# Screening results: maximum atomic spin moment and density of states near the Fermi level for films with (001) faces that contain cobalt

The table below lists the maximum atomic spin moment and density of states near the Fermi level of 8 films with (001) faces that contain cobalt, all calculated with LDA in FLEUR. Structural relaxation was done in a separate step with PBEsol, ahead of these calculations.

| crystal | crystal structure | film | max. spin moment of an atom (μB) | DOS within 0.2 eV of the Fermi level (states/eV per atom) |
|---|---|---|---|---|
| FeCoSnO3(001) | – | 13 Å, Sn at the surface | 3.51 | 0.64 |
| Fe2CoO3(001) | – | 13 Å, Fe at the surface | 3.49 | 0.85 |
| Fe3Co2(001) | I4/mmm | 7.0 Å | 2.82 | 1.44 |
| Fe3CoNi(001) | – | 13 Å, Co at the surface | 2.35 | 1.33 |
| FeCo2(001) | I4/mmm | 10.6 Å | 2.27 | 1.57 |
| Co2Ni3(001) | Immm | 18.4 Å | 1.82 | 1.28 |
| Co(001) | fcc | 15.6 Å | 1.78 | 1.25 |
| Co5Ni(001) | P2/m | 18.0 Å | 1.70 | 1.17 |

There is no clear link between the maximum atomic spin moment and the density of states near the Fermi level in these results. Averaged over the 5 crystals that contain iron, the maximum atomic spin moment is 2.89 μB. For the others it is 1.77 μB.